This page collects calculated elastic constant C33, density, elastic constant C12 and volume per atom for 8 crystals of space group I4/mmm that contain sulfur. The calculations were carried out in SevenNet at the SevenNet-0 level.

| crystal | C33 (GPa) | density (g/cm³) | C12 (GPa) | volume per atom (Å³) |
|---|---|---|---|---|
| Mg2HgSn2S5 | 90 | 4.93 | 48 | 21.8 |
| CaMg2Sn2S5 | 97 | 3.60 | 47 | 22.4 |
| Mg5SeS4 | 107 | 2.95 | 37 | 18.5 |
| Mg4CuS5 | 113 | 3.10 | 42 | 17.2 |
| La2CuS4 | 143 | 5.10 | 50 | 21.9 |
| Nd2CuS4 | 159 | 5.35 | 53 | 21.3 |
| Y2CuS4 | 169 | 4.30 | 50 | 20.4 |
| Ba2Hf2SO5 | 252 | 7.51 | 78 | 16.4 |

The highest density in the table is found for Ba2Hf2SO5 (7.51 g/cm³), the lowest for Mg5SeS4 (2.95 g/cm³). A tendency can be seen for the elastic constant C12 to be higher in crystals whose density is higher. An exception is found for Mg2HgSn2S5 and Y2CuS4: the density of Mg2HgSn2S5 is higher (4.93 g/cm³ against 4.30 g/cm³), yet its elastic constant C12 is lower (48 GPa against 50 GPa). Among the listed crystals, 4 contain magnesium. Their mean density is 3.65 g/cm³, against 5.56 g/cm³ for the others.